For 16 films with (101) faces, the mean nearest-neighbour distance and surface energy below were computed with PET-OMAD-S using UPET.

```
crystal       crystal structure    film  mean nearest-neighbour distance (Å)  surface energy (J/m²)
CaWO4(101)               I4_1/a   4.7 Å                               1.8575                   0.49
CaMoO4(101)              I4_1/a   9.5 Å                               1.8644                   0.58
NbS2(101)                rutile   8.7 Å                               2.3370                   0.61
LaRu2P2(101)             I4/mmm   3.8 Å                               2.4161                   1.66
BaIr2P2(101)             I4/mmm   3.8 Å                               2.4527                   1.17
Nb4CoSi(101)             P4/mcc   3.9 Å                               2.4787                   2.44
CuIr2(101)               I4/mcm   3.5 Å                               2.4806                   1.69
TiCu(101)                P4/nmm   8.3 Å                               2.5312                   2.32
WSi2(101)                I4/mmm   5.9 Å                               2.5426                   2.40
Zr2Ni(101)               I4/mcm   6.1 Å                               2.5691                   1.82
WGe2(101)                I4/mmm  12.3 Å                               2.6429                   1.73
Zr4AuP(101)              P4/mcc   8.3 Å                               2.6643                   1.60
Zr2Ir(101)               I4/mcm  10.6 Å                               2.6812                   1.81
PdPt(101)                P4/mmm   6.7 Å                               2.7052                   1.64
TlSe(101)                I4/mcm  10.3 Å                               2.7426                   0.33
Mg2Zn(101)               I4/mmm  12.4 Å                               2.7702                   0.89
```

The mean nearest-neighbour distance ranges from 1.8575 Å for CaWO4(101) to 2.7702 Å for Mg2Zn(101). In this table, mean nearest-neighbour distance and surface energy show no clear relation. BaIr2P2(101) and Nb4CoSi(101) almost match in mean nearest-neighbour distance (2.4527 Å against 2.4787 Å). Their surface energies, 1.17 J/m² and 2.44 J/m², do not.